Computed formation energy, effective electron mass and mean nearest-neighbour distance across crystals of space group R3m

The table below lists the formation energy, effective electron mass and mean nearest-neighbour distance of 15 crystals of space group R3m, calculated with r2SCAN in VASP. Mean atomic masses were derived from the formulas, not obtained from the calculations.

| crystal | formation energy (eV/atom) | mean atomic mass (u) | electron mass (mₑ) | mean nearest-neighbour distance (Å) |
|---|---|---|---|---|
| In5B2N7 | 0.08 | 50 | 0.07 | 1.900 |
| Zn2Hg2SeS3 | -0.53 | 88 | 0.08 | 2.439 |
| Zn4CdTe4Se | -0.58 | 96 | 0.13 | 2.610 |
| MgZnCd2Se4 | -0.94 | 79 | 0.13 | 2.550 |
| AlGaIn2P4 | -0.47 | 56 | 0.14 | 2.409 |
| Mg3Zn4HgS8 | -1.11 | 49 | 0.20 | 2.367 |
| Y2ZnP2Br2 | -1.36 | 66 | 0.26 | 2.555 |
| AlInCdO4 | -2.15 | 45 | 0.26 | 1.996 |
| YSc2Al2N5 | -1.72 | 30 | 0.33 | 2.188 |
| Al4CdAs4S | -0.68 | 55 | 0.34 | 2.432 |
| ZnPbTeS | -0.48 | 108 | 0.51 | 2.649 |
| Sc2AlGa2N5 | -1.21 | 33 | 0.52 | 2.134 |
| Ca2ZrHfO6 | -3.56 | 45 | 0.57 | 2.091 |
| YAsO3 | -2.64 | 42 | 0.89 | 1.879 |
| TaCu3Se3S | -0.64 | 80 | 1.10 | 2.364 |

At the top of the mean nearest-neighbour distance range sits ZnPbTeS with 2.649 Å. At the bottom is YAsO3 with 1.879 Å. Crystals with a larger mean nearest-neighbour distance mostly have a higher mean atomic mass as well, though not in every case. Against the tendency, YSc2Al2N5 shows a larger mean nearest-neighbour distance than In5B2N7 (2.188 Å vs. 1.900 Å), while its mean atomic mass is lower (30 u vs. 50 u). Close in mean nearest-neighbour distance (2.439 Å vs. 2.432 Å), Zn2Hg2SeS3 and Al4CdAs4S still differ clearly in mean atomic mass: 88 u against 55 u.